Results for crystals that contain niobium: net spin moments per atom

Below are 14 crystals that contain niobium with their net spin moments per atom, as calculated in VASP with LAK. Before these calculations, all structures were relaxed with PBEsol. Unlike the other columns, the mean atomic mass needs no calculation beyond the formula. Calculations like these don't tell us whether all of these crystals can actually be made, and some of them exist only on paper.

| crystal | structure | mean atomic mass (u) | net moment per atom (μB) |
|---|---|---|---|
| Nb2CrWN4 | Fmm2 | 60 | 0.224 |
| NbCrRu4N6 | P-3m1 | 53 | 0.097 |
| NbCrSiC | R3m | 46 | 0.513 |
| TaNb2VO8 | C222 | 45 | 0.200 |
| HfTiNb2O8 | Cmm2 | 45 | 0.167 |
| NbV2WO8 | Cmm2 | 42 | 0.252 |
| HfNbV2O8 | P2 | 42 | 0.250 |
| TiNb2MoO8 | Pmmm | 38 | 0.243 |
| NbVO4 | I4_1md | 35 | 0.333 |
| TiNb2VO8 | Pmmm | 34 | 0.216 |
| TiNbO4 | P4/mmm | 34 | 0.167 |
| NbV3O8 | Immm | 31 | 0.333 |
| TiNbV2O8 | Cmm2 | 31 | 0.250 |
| NbCrS2O10 | P4 | 26 | 0.160 |

In terms of net spin moment per atom, NbCrRu4N6 sits at the low end with 0.097 μB and NbCrSiC at the high end with 0.513 μB. In this table the net spin moment per atom and the mean atomic mass do not seem to be related in any clear way.